# Computed densities of states at the Fermi level for crystals that contain platinum

Using FLEUR at the PBEsol level, I obtained the densities of states at the Fermi level of 9 crystals that contain platinum, as listed below. The structures used here had already been relaxed with PBE. I obtained the mean atomic mass from the formula of each crystal, not from the calculations.

| crystal | structure | DOS at the Fermi level (states/eV per atom) | mean atomic mass (u) |
|---|---|---|---|
| ZnCoPdPt | Pmm2 | 0.945 | 106.45 |
| Mn6PtIr | P-6m2 | 0.777 | 89.62 |
| Cd4Pt3 | C2/m | 0.419 | 147.84 |
| PtSn | NiAs type | 0.387 | 156.90 |
| LuZrAu3Pt | Cm | 0.364 | 175.36 |
| Cu5Pt | C2/m | 0.363 | 85.47 |
| NiPtGe2 | Pmn2_1 | 0.324 | 99.76 |
| NiPtSi2 | Pmc2_1 | 0.240 | 77.49 |
| PtIrSi2 | Pmn2_1 | 0.131 | 110.87 |

The density of states at the Fermi level ranges from 0.131 states/eV per atom for PtIrSi2 up to 0.945 states/eV per atom for ZnCoPdPt. Sorting the crystals by mean atomic mass does not bring their density of states at the Fermi level into any recognisable order.